## Electron affinity, minimum direct gap and ionisation energy for a set of films with (100) faces

What follows is a table of 11 films with (100) faces with their electron affinity, minimum direct gap and ionisation energy, each value calculated with optB88-vdW in CP2K. The crystal structures themselves had been relaxed beforehand with PBEsol.

| crystal | crystal structure | film | electron affinity (eV) | minimum direct gap (eV) | ionisation energy (eV) |
|---|---|---|---|---|---|
| Sr2ZnAsP(100) | Cmc2_1 | 4.2 Å | 2.80 | 0.2 | 3.05 |
| In5SbP4(100) | I-4m2 | 8.5 Å | 4.14 | 0.7 | 4.82 |
| Al2InP3(100) | I-4m2 | 5.9 Å | 5.21 | 0.7 | 5.73 |
| Ga3SbAs2(100) | Imm2 | 8.2 Å | 3.95 | 1.0 | 4.81 |
| Si2Ge(100) | C2/m | 11.7 Å, H-capped | 3.72 | 1.1 | 4.83 |
| Zn5TeSe2S2(100) | Imm2 | 8.0 Å | 3.93 | 1.5 | 5.40 |
| ZnCd4Se3S2(100) | Imm2 | 4.2 Å | 3.76 | 2.2 | 5.93 |
| Li2SnO3(100) | Cmc2_1 | 10.1 Å | 3.89 | 2.6 | 6.44 |
| HfO2(100) | – | 7 Å, O at the surface | 2.31 | 3.8 | 6.05 |
| ZrTiO4(100) | Pmn2_1 | 7.8 Å | 3.70 | 3.9 | 7.58 |
| CsScF4(100) | I-4m2 | 8.1 Å | 1.98 | 6.3 | 8.28 |

Of all the crystals in the table, CsScF4(100) has the highest ionisation energy, at 8.28 eV, while Sr2ZnAsP(100) has the lowest, at 3.05 eV. The minimum direct gap follows the ionisation energy fairly well, in the sense that crystals whose ionisation energy is higher mostly have a larger minimum direct gap too. An example that does not follow the pattern is Al2InP3(100), whose ionisation energy of 5.73 eV exceeds the 4.83 eV of Si2Ge(100), while the minimum direct gap of Al2InP3(100) (0.7 eV) is smaller than that of Si2Ge(100) (1.1 eV). If you separate out the 3 crystals that contain phosphorus, their mean ionisation energy is 4.53 eV, against 6.17 eV for the remaining ones.